### Calculated density and lattice parameter a for crystals of space group P4/m that contain tin

The table lists the density and lattice parameter a of 7 crystals of space group P4/m that contain tin, calculated with PET-OMat-S in UPET. Of the quantities shown, the mean atomic mass is the one set by the formula alone.

```
crystal    mean atomic mass (u)  density (g/cm³)  a (Å)
HfTi5Sn4                  89.27             7.40  7.426
Sr2ZrSnO6                 48.12             5.70  5.779
Sr2TiSnO6                 43.78             5.58  5.652
Rb2CdSnI6                116.35             4.32  8.417
Cs2CdSnI6                125.83             4.52  8.544
Cs2SnPbI6                135.31             4.52  8.783
Cs2GeSnI6                121.86             4.39  8.581
```

The largest lattice parameter a in the table belongs to Cs2SnPbI6, at 8.783 Å, and the smallest to Sr2TiSnO6, at 5.652 Å. The mean atomic mass and the lattice parameter a mostly rise together across the table. Compare Cs2CdSnI6 with Cs2GeSnI6: the mean atomic mass is 125.83 u against 121.86 u, while the lattice parameter a is 8.544 Å against 8.581 Å, so Cs2CdSnI6 has the smaller lattice parameter a despite the higher mean atomic mass. For the rest of the table the mean lattice parameter a is 6.286 Å, compared with 8.581 Å for the 4 crystals that contain iodine.